Data set of crystals of space group Imm2 that contain arsenic: formation energy, band gap and density

For 13 crystals of space group Imm2 that contain arsenic we calculated the formation energy, band gap and density with r2SCAN, using VASP 6.6.1, and collected the results in the table below.

| crystal | formation energy (eV/atom) | band gap (eV) | density (g/cm³) |
|---|---|---|---|
| TaNbAsP | -0.88 | 0.0 | 9.5 |
| Ta2Nb4AsP5 | -1.01 | 0.0 | 8.3 |
| Ga5As3N2 | -0.30 | 0.0 | 5.7 |
| In2B3As5 | 0.05 | 0.3 | 5.7 |
| GaIn4Sb4As | -0.24 | 0.0 | 5.6 |
| In8Sb6AsP | -0.25 | 0.0 | 5.5 |
| AlGa6InSb6As2 | -0.24 | 0.0 | 5.3 |
| AlGa2As3 | -0.51 | 1.5 | 4.7 |
| Al2InSb2As | -0.34 | 1.2 | 4.7 |
| B3AsN2 | -0.31 | 0.4 | 4.5 |
| Al2BAs3 | -0.32 | 1.1 | 4.1 |
| Al2InAs2P | -0.55 | 1.7 | 4.1 |
| Cs2Al2As2O7 | -2.36 | 4.0 | 3.9 |

On average, the band gap is 1.6 eV for the 6 crystals that contain aluminium, and 0.1 eV for the rest. As a rule, the band gap is smaller where the density is higher. This is a tendency, not a strict law. In2B3As5 and AlGa6InSb6As2 are an example where the tendency fails: the density of In2B3As5 is higher (5.7 g/cm³ against 5.3 g/cm³), and still its band gap, 0.3 eV, is larger than the 0.0 eV found for AlGa6InSb6As2. A further exception is AlGa2As3. Its density is higher than that of Al2BAs3 (4.7 g/cm³ against 4.1 g/cm³), but its band gap is larger (1.5 eV against 1.1 eV).